**Distance to the site's neighbours and density of states near the Fermi level of point defects in crystals that contain platinum**

Calculated distance to the site's neighbours and density of states near the Fermi level for 10 point defects in crystals that contain platinum. Method r2SCAN, program unnamed.

```
crystal     crystal structure                                             defect  mean distance to neighbours (Å)  DOS within 0.4 eV of the Fermi level (states/eV per atom)
Pt2Si                   P-62m                                           8.33% Ni                             2.72                                                       0.20
Al6NiPt3                 P3m1                                           4.17% Hg                             2.67                                                       0.21
PdPtSi2                P2_1/m    12.5% Ge, −3% biaxial strain in the (010) plane                             2.64                                                       0.22
Al4CuPt3                   R3                         Cd-doped, cell of 32 atoms                             2.74                                                       0.24
PtSi                     Pnma                         Zr-doped, cell of 32 atoms                             2.77                                                       0.28
TiPtTe2Se2                  –                  Cl-doped, sheet, cell of 24 atoms                             2.60                                                       0.45
SrPtSb                  P-6m2  25% Sn, +0.75% biaxial strain in the (0001) plane                             2.61                                                       0.47
MnFeNi5Pt                Pmm2                         Cu-doped, cell of 32 atoms                             2.59                                                       0.51
InPt7                   Fm-3m                         Cd-doped, cell of 64 atoms                             2.82                                                       1.10
Pt                        fcc                         Pd-doped, cell of 27 atoms                             2.78                                                       1.45
```

Range of distance to the site's neighbours: from 2.59 Å for Cu-doped MnFeNi5Pt to 2.82 Å for Cd-doped InPt7. The table gives no clear link between density of states near the Fermi level and distance to the site's neighbours.